# Calculated volume per atom and band gap of crystals of space group Pbcn

For 6 crystals of space group Pbcn, the table gives the volume per atom and band gap as calculated with PBE in the unnamed plane-wave code. The mean atomic mass comes from the formula, not from the calculations.

```
crystal  mean atomic mass (u)  volume per atom (Å³)  band gap (eV)
BP                         21                  13.8            1.3
MgH2                        9                  10.1            3.6
Al2O3                      20                   8.6            5.3
Hf2O                      124                  15.5            0.0
SiO2                       20                   7.9            5.3
SnO2                       50                  12.3            1.0
```

The volume per atom and the band gap tend to move in opposite directions across the table. The tendency does not hold for BP and SnO2: the volume per atom of BP is larger (13.8 Å³ against 12.3 Å³), but its band gap, 1.3 eV, is larger than that of SnO2, 1.0 eV.